The table lists outward shift of the neighbours, density of states near the Fermi level, maximum shift of a host atom and defect formation energy for 11 silver vacancies in crystals that contain silver, all calculated with PBEsol in VASP.

| crystal | crystal structure | defect | mean outward shift of neighbours (Å) | DOS within 0.4 eV of the Fermi level (states/eV per atom) | max. shift of a host atom (Å) | defect formation energy (eV) |
|---|---|---|---|---|---|---|
| Ta3Ag | Pm-3n | Ag vacancy, cell of 31 atoms | -0.091 | 1.07 | 0.10 | 2.530 |
| Cu3Ag | Cu3Au type | Ag vacancy, cell of 31 atoms | -0.072 | 0.31 | 0.07 | 1.294 |
| AlCu2Ag2 | I4mm | Ag vacancy (next to 8 Ag and 5 Cu), cell of 24 atoms | -0.060 | 0.28 | 0.23 | 1.125 |
| InAg3 | P-3m1 | Ag vacancy (next to 12 Ag), cell of 35 atoms | -0.029 | 0.28 | 0.06 | 1.105 |
| Al3CoAg2 | P3m1 | Ag vacancy (next to 6 Ag, 3 Al and 3 Co), cell of 23 atoms | -0.076 | 0.58 | 0.29 | 0.964 |
| Ag2AuPd | Pmm2 | Ag vacancy (next to 6 Ag, 4 Au and 2 Pd), cell of 31 atoms | -0.038 | 0.34 | 0.07 | 0.898 |
| Ag7Au | Pmm2 | Ag vacancy (site 1 of 7), cell of 31 atoms | -0.034 | 0.27 | 0.07 | 0.854 |
| MgZnAg6 | P4/mmm | Ag vacancy (next to 8 Ag and 4 Zn), cell of 31 atoms | -0.051 | 0.29 | 0.07 | 0.784 |
| MgCdAg2 | Heusler | Ag vacancy, cell of 31 atoms | -0.094 | 0.29 | 0.12 | 0.700 |
| In4CuAg | I422 | Ag vacancy, cell of 23 atoms | -0.102 | 0.42 | 0.12 | 0.447 |
| AlAg | WC type | Ag vacancy, cell of 35 atoms | -0.057 | 0.24 | 0.09 | 0.328 |

Looking down the outward shift of the neighbours column, the values run from -0.102 Å for the Ag vacancy in In4CuAg to -0.029 Å for the Ag vacancy in InAg3. Sorting by outward shift of the neighbours roughly reverses the order by maximum shift of a host atom, with a larger outward shift of the neighbours usually meaning a smaller maximum shift of a host atom. Not every pair follows the tendency. The outward shift of the neighbours of the Ag vacancy in AlCu2Ag2 is larger than that of the Ag vacancy in Ta3Ag (-0.060 Å versus -0.091 Å), while its maximum shift of a host atom of 0.23 Å is larger than the 0.10 Å of the Ag vacancy in Ta3Ag.

All defects are taken as neutral. Energies refer to atoms exchanged with the pure elements.